# Films with (110) faces: calculated maximum atomic spin moment, density of states near the Fermi level and surface energy

This table collects our PBEsol results for the maximum atomic spin moment, density of states near the Fermi level and surface energy of 9 films with (110) faces. We run all calculations in GPAW 26.7.0.

| crystal | crystal structure | film | max. spin moment of an atom (μB) | DOS within 0.2 eV of the Fermi level (states/eV per atom) | surface energy (J/m²) |
|---|---|---|---|---|---|
| ZrCrN2(110) | P4/mmm | 8.8 Å | 2.64 | 0.351 | 1.351 |
| TiCrN2(110) | P4/mmm | 8.3 Å | 2.45 | 0.448 | 1.390 |
| TiAu2(110) | I4/mmm | 9.7 Å | 0.00 | 0.739 | 1.395 |
| TiCo(110) | CsCl type | 10.4 Å | 0.10 | 0.888 | 1.992 |
| FeNi2Pt(110) | Imma | 4.2 Å | 2.94 | 1.086 | 2.085 |
| MnCo2Ge(110) | Heusler | 6.0 Å | 3.25 | 0.869 | 2.196 |
| AlFe2Co(110) | P4/mmm | 5.7 Å | 2.44 | 1.078 | 2.357 |
| Co5Pd(110) | P4/mmm | 7.2 Å | 1.92 | 1.206 | 2.551 |
| VFe(110) | CsCl type | 16.1 Å | 0.96 | 1.183 | 2.633 |

As a tendency, the table pairs a higher surface energy with a higher density of states near the Fermi level. The tendency does not hold for MnCo2Ge(110) and TiCo(110). Although MnCo2Ge(110) has the higher surface energy of the two, 2.196 J/m² against 1.992 J/m², its density of states near the Fermi level of 0.869 states/eV per atom is lower than the 0.888 states/eV per atom of TiCo(110).